**Formation energy and volume per atom across crystals of two elements**

Here we have 14 crystals of two elements, and for each one the table lists the formation energy and volume per atom, all calculated with PET-MAD-S 1.6 in UPET.

| crystal | formation energy (eV/atom) | volume per atom (Å³) |
|---|---|---|
| Hf4N3 (I4/mmm) | -1.694 | 13.2 |
| Cs2Te (Pnma) | -1.255 | 52.5 |
| ZrTe (Pnma) | -1.045 | 24.9 |
| Ag2F (CdI2 type) | -0.854 | 14.8 |
| Zr5Sb4 (P6_3/mcm) | -0.792 | 22.4 |
| Ba2N (R-3m) | -0.621 | 34.1 |
| ZrSi (NiAs type) | -0.554 | 20.4 |
| PbS2 (I4/mcm) | -0.430 | 24.0 |
| Zn3P2 (P-3m1) | -0.139 | 16.5 |
| TcN (Pm-3m) | -0.132 | 11.0 |
| Na2Li (P-3m1) | 0.037 | 32.6 |
| Ge2Sn (Cm) | 0.040 | 27.1 |
| Sn3As4 (Fd-3m) | 0.121 | 27.0 |
| SnC (zinc blende) | 0.730 | 16.1 |

Of all the crystals here, Cs2Te gives the largest volume per atom, 52.5 Å³, and TcN the smallest volume per atom, 11.0 Å³. Here the volume per atom doesn't say much about the formation energy, and the two don't line up in any clear way.